The table below covers 13 silicon-doped crystals and gives the change in volume per atom, maximum gap near the Fermi level and distance to the site's neighbours of each. PBEsol calculations in the unnamed plane-wave code supply every value.

\begin{tabular}{lrrrrr}
\hline
crystal & crystal structure & defect & change in volume (\%) & max. gap near the Fermi level (eV) & mean distance to neighbours (Å) \\
\hline
Ga7InAs8 & Cm & Si-doped, cell of 32 atoms & -0.31 & 0.25 & 2.4175 \\
GaInS3 & R3c & Si-doped, cell of 40 atoms & -0.11 & 0.26 & 2.3993 \\
MgSe & rock salt & Si-doped, cell of 54 atoms & 0.32 & 0.49 & 2.7513 \\
ZnCu2GeS4 & I-42m & Si-doped, cell of 40 atoms & -0.69 & 0.53 & 2.1638 \\
Ga3AsP2 & Cmc2\_1 & Si-doped, cell of 24 atoms & -0.47 & 0.70 & 2.3151 \\
AlInAsP & R3m & Si-doped, +3\% biaxial strain in the (0001) plane, cell of 28 atoms & 0.37 & 0.77 & 2.5305 \\
AlGa7N8 & Cm & Si-doped, cell of 48 atoms & 3.14 & 0.91 & 2.2501 \\
GaAl3As4 & Amm2 & Si-doped, cell of 64 atoms & -0.12 & 0.94 & 2.3984 \\
Ga2AsP & Pmn2\_1 & Si-doped, cell of 32 atoms & 0.47 & 0.98 & 2.3710 \\
Ta2O5 & Cmmm & Si-doped, cell of 28 atoms & 2.59 & 1.81 & 1.7186 \\
ZnGeO3 & R-3 & Si-doped, cell of 40 atoms & -1.10 & 2.54 & 1.8099 \\
Al2GaInO6 & Cm & Si-doped, cell of 30 atoms & 1.60 & 2.59 & 1.6614 \\
AlPO4 & I-4 & Si-doped, −1\% biaxial strain in the (001) plane, cell of 48 atoms & -0.41 & 5.55 & 1.6393 \\
\hline
\end{tabular}

The maximum gap near the Fermi level varies without any clear dependence on the change in volume per atom. Si-doped ZnGeO3 shows the smallest change in volume per atom (-1.10 %), while Si-doped AlGa7N8 shows the largest (3.14 %).